We calculated the minimum direct gap and formation energy of 10 crystals that contain tin with r2SCAN. The runs were done in the unnamed code. The table below collects the results. The results say nothing about whether all of these crystals can be made. Several may exist only on paper.

| crystal | structure | minimum direct gap (eV) | formation energy (eV/atom) |
|---|---|---|---|
| Hf3SnO8 | P-43m | 4.7 | -3.2529 |
| ZrHf2SnO8 | R3m | 3.6 | -3.1753 |
| Ti2Sn3O10 | Cmmm | 2.2 | -2.4266 |
| KScSn2O6 | P4/mmm | 2.8 | -2.0546 |
| SiGeSnCO8 | Imm2 | 2.8 | -1.6694 |
| SnO2 | P3_221 | 2.4 | -1.4494 |
| SnSO5 | Pnma | 1.5 | -1.4047 |
| Hf3SnS8 | P2 | 0.8 | -1.3754 |
| SnPb3Te2Se2 | R3m | 0.6 | -0.5217 |
| Ge2SnTe2S | Cm | 0.8 | -0.1497 |

The formation energy reaches its maximum of -0.1497 eV/atom for Ge2SnTe2S. Its minimum, -3.2529 eV/atom, belongs to Hf3SnO8. In most cases, the crystals with a higher formation energy have a smaller minimum direct gap. SiGeSnCO8 and Ti2Sn3O10 run against this trend. SiGeSnCO8 has the higher formation energy (-1.6694 eV/atom against -2.4266 eV/atom). Yet its minimum direct gap is larger (2.8 eV against 2.2 eV). The mean formation energy is -2.2047 eV/atom over the 7 crystals that contain oxygen. It is -0.6823 eV/atom over the remaining crystals.